Maximum shift of a host atom and maximum gap near the Fermi level of point defects in crystals that contain gallium

Calculations with r2SCAN in VASP gave the maximum shift of a host atom and maximum gap near the Fermi level listed here for 18 point defects in crystals that contain gallium.

| crystal | crystal structure | defect | max. shift of a host atom (Å) | max. gap near the Fermi level (eV) |
|---|---|---|---|---|
| Al2GaSb3 | P3m1 | Al vacancy (site 3 of 4), cell of 35 atoms | 0.28 | 0.220 |
| Ga2InAs3 | Pmm2 | Ga vacancy (site 2 of 3), cell of 23 atoms | 0.45 | 0.264 |
| GaSb | zinc blende | Li interstitial, cell of 33 atoms | 0.08 | 0.392 |
| AlGaIn2As4 | R3m | Al-on-In antisite (site 1 of 2), cell of 32 atoms | 0.14 | 0.498 |
| GaInN2 | R3m | In-on-Ga antisite, cell of 28 atoms | 0.16 | 0.503 |
| Ga5As4P | Cm | As vacancy (site 4 of 4), cell of 29 atoms | 0.60 | 0.615 |
| Al4GaInAs6 | C222 | In interstitial, cell of 25 atoms | 2.42 | 0.660 |
| AlGa2AsP2 | P3m1 | Al interstitial, cell of 25 atoms | 0.21 | 0.730 |
| GaSb3Te2Se4 | – | Sb vacancy (site 2 of 3), sheet, cell of 19 atoms | 0.80 | 0.961 |
| AlGaAg2Se4 | I-4 | Ag-on-Ga antisite, cell of 32 atoms | 0.18 | 1.210 |
| AlGa2As3 | Cmc2_1 | Ga vacancy, cell of 35 atoms | 0.12 | 1.217 |
| GaAlAs2 | Cm | Al-on-Ga antisite (site 1 of 2), cell of 32 atoms | 0.01 | 1.414 |
| AlGa2P3 | Imm2 | Li interstitial, cell of 31 atoms | 0.07 | 1.849 |
| AlGaAg2S4 | I-4 | Al-on-Ga antisite, cell of 32 atoms | 0.03 | 2.123 |
| ScGaN2 | R-3m | Ga-on-Sc antisite, cell of 28 atoms | 0.06 | 2.158 |
| MgGaInO4 | R3m | Mg-on-Ga antisite, cell of 28 atoms | 0.20 | 2.360 |
| MgScGaO4 | Imma | Mg vacancy, cell of 27 atoms | 0.20 | 2.836 |
| Ga3PO7 | R3m | O interstitial, cell of 34 atoms | 0.66 | 3.084 |

No clear connection between the maximum shift of a host atom and the maximum gap near the Fermi level appears in these data.